What we had here were 8 crystals that contain tellurium, and for each of them we calculated the elastic constant C12, volume per atom and transverse speed of sound with SevenNet-0, using SevenNet.

| crystal | C12 (GPa) | volume per atom (Å³) | transverse speed of sound (km/s) |
|---|---|---|---|
| MoTeO6 (P4mm) | 175.7 | 14.2 | 4.37 |
| Zn2TeSe (P4/mmm) | 42.5 | 21.7 | 2.04 |
| ZrSn3TeS7 (R3m) | 19.8 | 25.2 | 1.77 |
| Ge4Te3Se (Pm-3m) | 7.8 | 26.2 | 2.47 |
| Cd2TeSe (R3m) | 28.3 | 33.1 | 1.33 |
| ZnCd2HgTe4 (P3m1) | 30.3 | 34.7 | 1.31 |
| TlBiTe2 (R-3m) | 15.5 | 36.4 | 1.27 |
| Cd3PbTe4 (R3m) | 25.8 | 38.8 | 1.16 |

- When we lined up transverse speed of sound against volume per atom, the crystals with a higher transverse speed of sound mostly had a smaller volume per atom, though not in every case.
- One exception was Ge4Te3Se against Zn2TeSe. Ge4Te3Se had the higher transverse speed of sound (2.47 km/s against 2.04 km/s), yet its volume per atom was larger, 26.2 Å³ against 21.7 Å³.
- We grouped together the 3 crystals that contain cadmium. Their transverse speed of sound averaged 1.27 km/s, while the other crystals averaged 2.38 km/s.